Table of lattice parameter a and formation energy for crystals of space group P-6

For 11 crystals of space group P-6, the table gives the lattice parameter a and formation energy. The values come from calculations with PW91, carried out in VASP 6.6.1.

| crystal | a (Å) | formation energy (eV/atom) |
|---|---|---|
| Ni6AsP2 | 5.98 | -0.418 |
| Ni6As2P | 6.04 | -0.314 |
| TaCo6SiGe | 6.78 | -0.127 |
| Ta2VN3 | 5.14 | -1.107 |
| HfTa2N3 | 5.30 | -1.383 |
| TaNbCN | 5.30 | -0.695 |
| Ta2WN3 | 5.21 | -0.789 |
| TaIr6SiGe | 7.39 | -0.214 |
| LiMgPt4 | 4.81 | -0.556 |
| TaNi6SiGe | 6.82 | -0.262 |
| TaPt6SiGe | 7.01 | -0.427 |

On the whole, the crystals with the larger lattice parameter a are also those with the higher formation energy. HfTa2N3 and LiMgPt4 form an exception. The lattice parameter a of HfTa2N3 (5.30 Å) is larger than that of LiMgPt4 (4.81 Å). Even so, the formation energy of HfTa2N3 (-1.383 eV/atom) is lower than that of LiMgPt4 (-0.556 eV/atom). Similar lattice parameters a need not mean similar formation energies. For HfTa2N3 and Ta2WN3 the lattice parameter a is 5.30 Å and 5.21 Å, while the formation energy is -1.383 eV/atom and -0.789 eV/atom. Such calculations cannot establish that all of these crystals can be made. Some of them have only been described on paper.